### Table of mean nearest-neighbour distance and formation energy for crystals that contain indium

Here we compare 16 crystals that contain indium. We calculate their mean nearest-neighbour distance and formation energy with PBE, using VASP. The mean atomic mass does not come from the calculations. It follows from the formula.

```
crystal     structure  mean atomic mass (u)  mean nearest-neighbour distance (Å)  formation energy (eV/atom)
AlIn5Sb6         P3m1                   111                                2.826                       -0.12
In6TeC3S2          Cm                    76                                2.329                        0.33
TaInS2       P6_3/mmc                    90                                2.588                       -0.87
InAgSeO          P3m1                    79                                2.363                       -0.48
Ti2InCN2           Cm                    42                                2.134                       -0.60
GaIn            I-4m2                    92                                2.932                        0.10
AlInSbN            Cm                    69                                2.032                        0.30
CuInS2           P3m1                    61                                2.376                       -0.42
CaAl8InCo2       Cmmm                    41                                2.537                       -0.29
Al2In2Sb3N       Cmm2                    83                                2.337                       -0.03
AlGaIn3N5         R3m                    51                                2.044                       -0.21
Ga4In2As5N         Cm                    75                                2.361                       -0.15
AlIn6BP6N2       Imm2                    59                                2.179                       -0.10
BaZrInSi2        Cmmm                    80                                2.785                       -0.30
In7Au4Sb          R3m                   143                                2.893                       -0.21
GaInAs2          P3m1                    84                                2.553                       -0.25
```

The formation energy is highest for In6TeC3S2 and lowest for TaInS2: 0.33 eV/atom against -0.87 eV/atom. Across the table, the formation energy and the mean nearest-neighbour distance vary without a clear pattern between them.